Table of maximum atomic spin moment and formation energy for crystals of space group Cmcm

Calculated maximum atomic spin moment and formation energy (method PBE+U, code VASP) are tabulated for 8 crystals of space group Cmcm.

```
crystal,max. spin moment of an atom (μB),formation energy (eV/atom)
EuTiSi2O7,6.74,-3.38
MgVFeO4,3.72,-2.30
Cr2CdO5,2.23,-1.77
Rb3Mn2O4,3.68,-1.70
Ni2BiAsO6,1.79,-1.52
CaNi4O6,1.66,-1.49
K3CoPdO4,1.85,-1.47
Eu2Zn5Al,6.76,-0.23
```

No systematic dependence of the formation energy on the maximum atomic spin moment is apparent. The maximum atomic spin moment of EuTiSi2O7 (6.74 μB) is close to that of Eu2Zn5Al (6.76 μB). Their formation energies, -3.38 eV/atom and -0.23 eV/atom, are not. The maximum atomic spin moment ranges from 1.66 μB for CaNi4O6 to 6.76 μB for Eu2Zn5Al.